Maximum atomic spin moment and gap between filled and empty levels of point defects in crystals that contain silicon

The maximum atomic spin moment and gap between filled and empty levels of 8 point defects in crystals that contain silicon were calculated with HSE06 in VASP and are gathered in the table that follows. All structures were first relaxed with r2SCAN, and the properties were then calculated on those geometries.

\begin{tabular}{lrrrr}
\hline
crystal & crystal structure & defect & max. spin moment of an atom (μB) & gap between filled and empty levels (eV) \\
\hline
Ba3Si4 & P4\_2/mnm & Cs-doped, cell of 28 atoms & 0.1 & 0.00 \\
HfSiO4 & I4\_1/amd & 25\% Al & 0.1 & 0.00 \\
Mg2SiO4 & P-3m1 & 25\% In & 0.3 & 0.00 \\
SiC & wurtzite & H-doped, cell of 48 atoms & 0.4 & 1.49 \\
Si5GeN8 & Pm & 20\% Ga & 0.5 & 0.00 \\
Si3N4 & P31c & Zn-doped, cell of 28 atoms & 0.5 & 0.53 \\
SiO2 & P4\_2/mnm & N-doped, cell of 24 atoms & 0.6 & 2.95 \\
Ni2SiO4 & spinel & S-doped, cell of 28 atoms & 1.7 & 3.10 \\
\hline
\end{tabular}

Sorting the table by maximum atomic spin moment shows the gap between filled and empty levels changing in the same direction in most cases, if not in all. Among the crystals that break the pattern are Si5GeN8 with 20% Ga and H-doped SiC, where a larger maximum atomic spin moment for Si5GeN8 with 20% Ga (0.5 μB against 0.4 μB) goes with a smaller gap between filled and empty levels (0.00 eV against 1.49 eV).